PET-OMAD-S calculations in UPET give the volume per atom, formation energy, elastic constant C11 and density of the 12 crystals of three elements listed here.

```
crystal            volume per atom (Å³)  formation energy (eV/atom)  C11 (GPa)  density (g/cm³)
Al6CuAg (P4/mmm)                   15.4                        0.00        124              4.5
Sn2SeS (P4/mmm)                    25.0                       -0.44         78              5.8
SrAl2Ag2 (I4/mmm)                  21.6                       -0.25        102              5.5
RbZn4As3 (P4/mmm)                  21.7                       -0.27         86              5.5
Ti2CuRu (P4mm)                     14.0                       -0.22        224              7.7
CaIrSi3 (I4mm)                     17.1                       -0.68        128              6.1
Mg3Cu3Sb4 (P-43m)                  23.9                        0.00         65              5.2
CsLiTe (P4/nmm)                    33.8                       -1.09         32              4.4
Li3NbTe4 (P-43m)                   34.1                       -0.60         17              3.8
SrAuGe3 (I4mm)                     21.2                       -0.47         94              7.9
TaNbAl10 (R-3)                     15.9                       -0.21        183              4.7
ScAl3N4 (Pm-3m)                     9.2                       -1.42        443              4.1
```

A larger volume per atom tends to go with a lower elastic constant C11. Exceptions exist. For Sn2SeS, the volume per atom is 25.0 Å³ and the elastic constant C11 78 GPa, for Mg3Cu3Sb4 they are 23.9 Å³ and 65 GPa, so the volume per atom of Sn2SeS is larger while its elastic constant C11 is higher. The highest elastic constant C11 in the table belongs to ScAl3N4, 443 GPa, the lowest to Li3NbTe4, 17 GPa.